Computed work function, surface energy and mean nearest-neighbour distance across films that contain tin

Below are the calculated work function, surface energy and mean nearest-neighbour distance of 9 films that contain tin. All values were obtained with PBEsol in VASP.

```
crystal          crystal structure    film  work function (eV)  surface energy (J/m²)  mean nearest-neighbour distance (Å)
Sn2Sb2Te5(010)                  Cm   9.3 Å                4.51                    0.3                               2.9388
SnSb(110)                rock salt   4.3 Å                4.75                    0.4                               2.8965
InSn(010)                     C2/m   6.6 Å                4.02                    0.4                               3.0907
SnAs(001)                rock salt  11.4 Å                4.66                    0.4                               2.7701
AuSnBi(11-20)                 P3m1   6.3 Å                4.31                    0.6                               2.8056
PtSn2(111)                fluorite  14.9 Å                4.13                    0.7                               2.7635
CoCuSn(11-20)             P6_3/mmc   4.2 Å                4.34                    0.9                               2.5815
AgPd2Sn2(11-20)               P3m1   8.9 Å                4.61                    1.0                               2.6793
Pt2SiSn(100)                Pmn2_1   3.6 Å                4.35                    1.1                               2.4350
```

The largest work function in the table belongs to SnSb(110), at 4.75 eV. The smallest work function belongs to InSn(010), at 4.02 eV. The work function varies without clear dependence on the surface energy in this table.